Computed effective hole mass and band gap of crystals that contain scandium

Calculations with PBE, run in SIESTA 5.4.2, gave the effective hole mass and band gap of 8 crystals that contain scandium, which are listed in the table. Before these calculations, the structures were relaxed with PBEsol. The mean atomic mass in the table was not a result of the calculations but followed from the formula of each crystal.

```
crystal,structure,mean atomic mass (u),hole mass (mₑ),band gap (eV)
ScZn2Al3O8,R-3m,27.5,1.3,3.743
LiScAs2O7,C2,28.5,3.4,3.590
ScAlGa2N4,P-42m,33.4,1.6,2.680
ScGa2InO6,P-3m1,39.5,2.1,2.173
LaSc4InN6,C2/m,43.1,0.5,0.866
YSc2Ga2N5,R3m,38.8,0.7,0.825
YSc4InN6,Cm,39.0,0.6,0.661
Sc8AlInN10,P4/m,32.1,0.4,0.588
```

On the whole, the band gap was larger where the effective hole mass was larger, although the tendency was not strict. Comparing ScGa2InO6 with ScZn2Al3O8 went against the tendency: the effective hole mass of ScGa2InO6 was larger (2.1 mₑ against 1.3 mₑ), yet its band gap was smaller (2.173 eV against 3.743 eV).